The table below holds 8 crystals that contain copper. Its columns give the mean nearest-neighbour distance and density. The values come from calculations with CHGNet 0.3.0 in the chgnet package. Mean atomic mass needs no calculation of the crystal. The formula fixes it.

```
crystal,structure,mean atomic mass (u),mean nearest-neighbour distance (Å),density (g/cm³)
Cu3AgO2,Cmce,55,1.8961,6.35
GaCuW2O8,C2/c,52,1.9190,7.70
MgCu3O4,P-43m,35,1.9702,4.89
Sc2Cu2SeS3,C2,49,2.3587,3.77
AlCuSe2,I-42d,62,2.4347,4.64
CuSn,NiAs type,91,2.6341,7.79
ZrCu,CsCl type,77,2.8374,7.31
CuGe3Te4,Cmmm,99,2.8542,6.47
```

The mean nearest-neighbour distance is largest for CuGe3Te4 (2.8542 Å). It is smallest for Cu3AgO2 (1.8961 Å). The mean nearest-neighbour distance and the mean atomic mass tend to go together. A larger mean nearest-neighbour distance mostly comes with a higher mean atomic mass. An exception appears with MgCu3O4 and Cu3AgO2. Of the two, MgCu3O4 has the larger mean nearest-neighbour distance: 1.9702 Å versus 1.8961 Å. Its mean atomic mass, however, is lower: 35 u versus 55 u.